### Sheets that contain tellurium: work function and density of states near the Fermi level

The values of work function and density of states near the Fermi level in the table come from LDA calculations in GPAW 26.7.0 on 18 sheets that contain tellurium. Before these calculations, we relax the crystal structures with PBE+D3(BJ).

| crystal | form | work function (eV) | DOS within 0.2 eV of the Fermi level (states/eV per atom) |
|---|---|---|---|
| WMoTe4 | 2 layers | 4.714 | 0.243 |
| VRhGe2Te6 | 2 layers | 4.962 | 0.512 |
| TaTe2 | single layer | 4.673 | 0.695 |
| PtTe2 | parallel, Te over a deeper Te | 4.550 | 0.299 |
| ZrTeSe | single layer | 5.197 | 0.272 |
| In2Te3 | single layer | 5.532 | 0.419 |
| ZrTi2SnTe8 | 2 layers | 5.157 | 0.429 |
| SiTe2 | single layer | 5.040 | 0.448 |
| FeTe | 2 layers | 4.414 | 0.794 |
| IrTe2 | single layer | 5.111 | 0.874 |
| TiTe2 | 2 layers | 5.036 | 0.464 |
| WTe2 | 3 layers | 4.629 | 0.213 |
| MoTe2 | 2 layers | 4.684 | 0.322 |
| HfTe2 | single layer | 4.982 | 0.300 |
| ZrMoTe2Se2 | 2 layers | 5.010 | 0.498 |
| ZrTe2 | 5 layers | 5.135 | 0.343 |
| WMoTe2S2 | single layer | 5.079 | 0.346 |
| PtTe | 3 layers | 4.766 | 0.485 |

At 0.874 states/eV per atom, the density of states near the Fermi level of IrTe2 exceeds that of every other crystal here, and at 0.213 states/eV per atom, the density of states near the Fermi level of WTe2 falls below all the rest. The work function does not follow the density of states near the Fermi level in any clear way here. The mean density of states near the Fermi level reaches 0.267 states/eV per atom among the 3 crystals that contain tungsten and 0.477 states/eV per atom among the rest.